In this example we look at 6 films with (100) faces. For each of them the table gives the mean nearest-neighbour distance, surface energy, density of states at the Fermi level and work function, all calculated with PBEsol using VASP.

| crystal | crystal structure | film | mean nearest-neighbour distance (Å) | surface energy (J/m²) | DOS at the Fermi level (states/eV per atom) | work function (eV) |
|---|---|---|---|---|---|---|
| CoNiB2(100) | Pmn2_1 | 7.4 Å | 1.920 | 3.152 | 0.692 | 5.3 |
| Ta5Nb(100) | P2/m | 8.5 Å | 2.694 | 2.923 | 1.370 | 3.9 |
| NiSi(100) | Pnma | 5.1 Å | 2.259 | 2.383 | 0.779 | 4.9 |
| Co2NiSi6(100) | I4/mmm | 7.5 Å | 2.294 | 1.870 | 0.547 | 5.1 |
| NiPtSiGe(100) | Pmn2_1 | 7.1 Å | 2.332 | 1.702 | 0.383 | 4.8 |
| TiNbS4(100) | Cmmm | 12.5 Å | 2.356 | 0.481 | 0.548 | 5.3 |

If we sort the table by density of states at the Fermi level, Ta5Nb(100) comes out on top with 1.370 states/eV per atom, and NiPtSiGe(100) sits at the bottom with 0.383 states/eV per atom. As a rule of thumb for this table, a higher surface energy mostly comes with a higher density of states at the Fermi level, even if not every pair of crystals follows it. An exception can be found in CoNiB2(100) and Ta5Nb(100). With 3.152 J/m², CoNiB2(100) has a higher surface energy than Ta5Nb(100) with 2.923 J/m², yet its density of states at the Fermi level (0.692 states/eV per atom) is lower than the density of states at the Fermi level of Ta5Nb(100) (1.370 states/eV per atom). Among the crystals listed, 3 contain silicon. Their density of states at the Fermi level averages 0.570 states/eV per atom, compared with 0.870 states/eV per atom for the others.